**A table of entropy at 298 K and Debye temperature for crystals of three elements**

The table below collects the entropy at 298 K and Debye temperature for 13 crystals of three elements, computed with PBEsol in VASP 6.6.1. Mean atomic mass is different: there is no calculation behind it, just the chemical formula.

```
crystal                entropy at 298 K (J/(K·mol of atoms))  elastic Debye temperature (K)  mean atomic mass (u)
BNO4 (I-4)                                               8.4                         924.97                    15
ZrNb2B6 (R-3m)                                          12.3                         900.57                    38
ZrAl2B6 (R-3m)                                          13.8                         857.98                    23
TaNbC2 (R-3m)                                           19.1                         664.43                    74
Ni4Si3Ge (R3)                                           28.2                         386.84                    49
MgNiAs (half-Heusler)                                   30.6                         367.58                    53
NaZnP (P4/nmm)                                          32.1                         355.84                    40
GaAlAs2 (P-4m2)                                         30.4                         352.67                    62
Al4SbAs3 (I-42m)                                        29.4                         349.20                    57
La3YS4 (Pm-3m)                                          32.6                         327.18                    79
Pb3TeSe2 (P-3m1)                                        51.9                         198.26                   151
Rb3KCl4 (Pm-3m)                                         46.4                         184.92                    55
Cs2RbCl3 (P-3m1)                                        50.2                         170.92                    76
```

As a rough rule in this table, a higher Debye temperature goes along with a lower entropy at 298 K, with some exceptions. Not every pair fits. With 367.58 K, MgNiAs has a higher Debye temperature than Al4SbAs3 (349.20 K), and still its entropy at 298 K of 30.6 J/(K·mol of atoms) is higher than that of Al4SbAs3, 29.4 J/(K·mol of atoms). On average, the 3 crystals that contain boron come to an entropy at 298 K of 11.5 J/(K·mol of atoms), while the remaining crystals average 35.1 J/(K·mol of atoms). If we look down the entropy at 298 K column, Pb3TeSe2 has the highest entropy at 298 K, 51.9 J/(K·mol of atoms), while BNO4 has the lowest entropy at 298 K, 8.4 J/(K·mol of atoms).